**Results for crystals that contain copper: densities of states near the Fermi level**

For 9 crystals that contain copper we compute the densities of states near the Fermi level with r2SCAN in VASP 6.6.1. The table gives the values. We compute the mean atomic mass from the formula rather than from the simulations.

```
crystal           DOS within 0.2 eV of the Fermi level (states/eV per atom)  mean atomic mass (u)
ZrCu (CsCl type)                                                      1.386                    77
TiCu (Amm2)                                                           0.945                    56
BeCu3O4 (P-43m)                                                       0.652                    33
CoCu4 (R-3m)                                                          0.417                    63
Cu4AgSn (C2)                                                          0.270                    80
Cu2Ag3 (P4/nmm)                                                       0.268                    90
CuAg2Sn (P2_1/m)                                                      0.243                    99
Sr3Cu2O5 (Immm)                                                       0.225                    47
Al3CuPt (P3m1)                                                        0.187                    68
```

In this table the mean atomic mass and the density of states near the Fermi level show no clear relation. ZrCu gives the highest density of states near the Fermi level, 1.386 states/eV per atom. At the other end, Al3CuPt gives 0.187 states/eV per atom. Averaging over the 3 crystals that contain silver, we obtain a density of states near the Fermi level of 0.260 states/eV per atom. The remaining crystals average 0.635 states/eV per atom.